A data brief on point defects in crystals that contain niobium: substitution energy and change in volume per atom

The table below gives the substitution energy and change in volume per atom of 8 point defects in crystals that contain niobium, calculated with LDA in Quantum ESPRESSO 7.5.

<table>
<tr><th>crystal</th><th>crystal structure</th><th>defect</th><th>substitution energy (eV)</th><th>change in volume (%)</th></tr>
<tr><td>Nb4CN3</td><td>Cmm2</td><td>H-doped, cell of 32 atoms</td><td>1.67</td><td>−0.2</td></tr>
<tr><td>Ti2Nb2CN3</td><td>I4/mmm</td><td>P-doped, cell of 32 atoms</td><td>3.60</td><td>3.3</td></tr>
<tr><td>Ta3Nb2</td><td>C2/m</td><td>Mo-doped, cell of 25 atoms</td><td>−0.27</td><td>−0.6</td></tr>
<tr><td>TaNbP2</td><td>Imm2</td><td>Ge-doped, +0.5% biaxial strain in the (010) plane, cell of 36 atoms</td><td>1.76</td><td>0.5</td></tr>
<tr><td>SrNbO3</td><td>P4/mbm</td><td>P-doped, cell of 30 atoms</td><td>6.11</td><td>4.6</td></tr>
<tr><td>NaNbO3</td><td>R3c</td><td>Ti-doped, cell of 40 atoms</td><td>1.57</td><td>−0.6</td></tr>
<tr><td>TaNb3CN3</td><td>P4mm</td><td>W-doped, cell of 32 atoms</td><td>2.04</td><td>−0.3</td></tr>
<tr><td>Nb2Cr2CN</td><td>P4mm</td><td>Co-doped, cell of 24 atoms</td><td>0.70</td><td>−0.2</td></tr>
</table>

In most cases, a crystal whose change in volume per atom is larger also has a higher substitution energy. One exception is H-doped Nb4CN3. Its change in volume per atom of −0.2 % is larger than the −0.3 % of W-doped TaNb3CN3, but its substitution energy, 1.67 eV, is lower than that of W-doped TaNb3CN3, 2.04 eV. The defects here carry no charge, and the energies assume exchange of atoms with the pure elements.